Listed here are 10 crystals that contain technetium together with their mean nearest-neighbour distance and shear modulus. All values were obtained from MACE-MPA-0 calculations carried out in MACE.

| crystal | structure | mean nearest-neighbour distance (Å) | shear modulus (GPa) |
|---|---|---|---|
| NiTc3 | Cu3Au type | 2.673 | 117.8 |
| CoTc3 | Cu3Au type | 2.673 | 128.9 |
| CoTc3 | Imm2 | 2.598 | 100.2 |
| Ni3Tc | Cu3Au type | 2.567 | 70.3 |
| TcW3 | Pm-3n | 2.561 | 111.0 |
| CoTc | C2/m | 2.540 | 108.1 |
| Co3Tc | Cu3Au type | 2.538 | 112.2 |
| Co3Tc | Imm2 | 2.502 | 107.1 |
| ReTcB4 | C2/m | 1.953 | 213.2 |
| Ag2ReTcO8 | I-4 | 1.883 | 7.7 |

Within this set, the mean nearest-neighbour distance does not follow the shear modulus in any recognizable way. The highest shear modulus belongs to ReTcB4 (213.2 GPa), the lowest to Ag2ReTcO8 (7.7 GPa).